**Crystals of space group I4mm that contain nitrogen: calculated lattice parameter a and formation energy**

The table lists the lattice parameter a and formation energy of 16 crystals of space group I4mm that contain nitrogen, calculated with PET-OMAD-S in UPET. Mean atomic masses are obtained from the formula and are not results of the calculations. Calculations of this kind do not show whether all of these crystals can be made, and some exist only on paper.

```
crystal	a (Å)	mean atomic mass (u)	formation energy (eV/atom)
YScBN3	3.42	31.12	-0.80
ZrTiVN3	3.05	38.68	-1.63
Sc3GaInN5	3.16	38.94	-1.20
YScGaN3	3.22	40.93	-1.25
YAlInN3	3.30	45.45	-0.83
ZrTiMoN3	3.09	46.18	-1.37
YSc2In3N6	4.65	50.61	-0.89
LuScGaN3	3.20	55.28	-1.21
ZrHfSiN3	3.10	56.64	-1.24
Zr2Hf2TiN5	3.16	65.73	-1.93
Hf2TiNb2N5	3.10	66.07	-1.64
Zr3Hf3SiN7	3.16	66.81	-1.63
Ta2Nb5WC2N6	4.34	69.90	-0.92
ZrHf2Nb2N5	3.14	70.41	-1.65
Hf2Nb2MoN5	3.11	70.88	-1.33
Zr3Hf3RuN7	3.19	72.02	-1.62
```

The lattice parameter a is largest for YSc2In3N6 (4.65 Å) and smallest for ZrTiVN3 (3.05 Å). Crystals with a higher formation energy tend to have a larger lattice parameter a as well. The trend does not hold for ZrTiMoN3 and Zr2Hf2TiN5. Although the formation energy of ZrTiMoN3 is higher (-1.37 eV/atom compared with -1.93 eV/atom), its lattice parameter a is smaller, at 3.09 Å against 3.16 Å. The comparison of ZrHfSiN3 with Zr3Hf3SiN7 gives another counterexample. Of the two, ZrHfSiN3 has the higher formation energy, -1.24 eV/atom against -1.63 eV/atom. Its lattice parameter a, however, is smaller than that of Zr3Hf3SiN7, 3.10 Å against 3.16 Å. Crystals that contain indium, 3 in number, have a mean lattice parameter a of 3.70 Å, whereas the others have one of 3.25 Å.